This record gives calculated volume per atom and density for 10 crystals of space group P1. The calculations were run in VASP 6.6.1 with PBE.

| crystal | volume per atom (Å³) | density (g/cm³) |
|---|---|---|
| Hf2O3 | 13.6 | 9.9 |
| PdW2Si5 | 14.1 | 9.1 |
| Ga3CuAg5AuSn2 | 19.1 | 9.0 |
| CuO | 9.6 | 6.9 |
| Ge | 20.2 | 6.0 |
| Zn3CdTe4 | 31.2 | 5.4 |
| In2Te2O | 34.0 | 4.9 |
| Li2Rh | 14.7 | 4.4 |
| I | 71.0 | 3.0 |
| LiMgCl2 | 24.2 | 1.8 |

The density ranged from 1.8 g/cm³ for LiMgCl2 to 9.9 g/cm³ for Hf2O3. Crystals with a larger volume per atom generally had a lower density. The trend did not hold for PdW2Si5 compared with CuO. Although PdW2Si5 had the larger volume per atom (14.1 Å³ versus 9.6 Å³), its density (9.1 g/cm³) was higher than that of CuO (6.9 g/cm³). The density ranking was explained by atomic mass. PdW2Si5 took up more volume per atom than CuO but had heavier atoms on average (77 u against 40 u), and density is mean atomic mass over volume per atom. The tendency also failed for Ge compared with Li2Rh. The volume per atom was larger for Ge, at 20.2 Å³ against 14.7 Å³ for Li2Rh, and yet the density of Ge, at 6.0 g/cm³, was higher than the 4.4 g/cm³ of Li2Rh. The higher density of Ge compared with Li2Rh came from its mean atomic mass of 73 u, against 39 u. Density equals mean atomic mass divided by volume per atom, so the heavier atoms outweighed the larger volume per atom of Ge.